All density of states near the Fermi level and substitution energy values in the following table come from PBE calculations in the unnamed plane-wave code. The table covers 9 cadmium-doped crystals.

| crystal | crystal structure | defect | DOS within 0.4 eV of the Fermi level (states/eV per atom) | substitution energy (eV) |
|---|---|---|---|---|
| CaSi2 | R-3m | Cd-doped, cell of 24 atoms | 0.21 | 2.058 |
| NaAu2 | cubic Laves | Cd-doped, cell of 24 atoms | 0.26 | 0.656 |
| Mg2AgPd | Cmmm | Cd-doped, +1.2% biaxial strain in the (110) plane, cell of 32 atoms | 0.35 | 0.206 |
| In3Ni2 | P-3m1 | Cd-doped, cell of 30 atoms | 0.38 | 0.246 |
| Mg5Al3 | Amm2 | Cd-doped, cell of 64 atoms | 0.43 | -0.161 |
| AlIr | P3m1 | Cd-doped, −3% biaxial strain in the (0001) plane, cell of 32 atoms | 0.55 | 2.194 |
| Hf6NiSb2 | P-62m | Cd-doped, cell of 27 atoms | 0.73 | 1.893 |
| AgSe | zinc blende | Cd-doped, cell of 32 atoms | 0.83 | -1.236 |
| TiTaAl2 | P2/m | Cd-doped, cell of 36 atoms | 0.89 | 0.909 |

I find no clear connection between substitution energy and density of states near the Fermi level among these crystals. Of all entries, Cd-doped AlIr has the highest substitution energy, at 2.194 eV, and Cd-doped AgSe the lowest, at -1.236 eV. All defects here are neutral. Their energies refer to atoms exchanged with the pure elements.